Listed are 10 films that contain nickel together with their work function, density of states near the Fermi level, mean nearest-neighbour distance and maximum atomic spin moment. The numbers come from calculations with PBE, run in the unnamed plane-wave code.

```
crystal	crystal structure	film	work function (eV)	DOS within 0.2 eV of the Fermi level (states/eV per atom)	mean nearest-neighbour distance (Å)	max. spin moment of an atom (μB)
Co5NiRu(010)	Cm	5.1 Å	4.447	1.425	2.3916	1.92
Fe2NiRu(110)	P4/mmm	6.3 Å	4.853	1.533	2.4735	2.99
Fe2CoNi(010)	Cm	6.3 Å	4.260	0.995	2.3993	2.91
NiPt(101)	P4/mmm	13.0 Å	5.303	1.553	2.6236	0.84
Ni3Pt(111)	Cu3Au type	8.4 Å	5.185	1.666	2.5424	0.81
Ni2AgAu(010)	C2/m	6.9 Å	4.641	1.134	2.5519	0.65
FeNi3(100)	Pmmn	8.1 Å	5.016	1.072	2.4635	2.94
Mn3Ga2InNi6(10-10)	P-3m1	7.2 Å	4.400	0.662	2.4357	3.74
FeNiB2(100)	I-4m2	4.4 Å	4.923	0.603	1.9201	1.97
Ni2PtRu(100)	–	9 Å, Ru at the surface	5.158	1.665	2.5565	0.85
```

Looking down the table, you will see that a higher density of states near the Fermi level mostly comes with a larger mean nearest-neighbour distance, although not in every case. Compare NiPt(101) with Ni3Pt(111). The mean nearest-neighbour distance is 2.6236 Å for NiPt(101) and 2.5424 Å for Ni3Pt(111), so NiPt(101) has the larger mean nearest-neighbour distance. Even so, its density of states near the Fermi level is lower: 1.553 states/eV per atom against 1.666 states/eV per atom. The density of states near the Fermi level spans a range from 0.603 states/eV per atom for FeNiB2(100) up to 1.666 states/eV per atom for Ni3Pt(111), which mark the lowest and highest values in the set.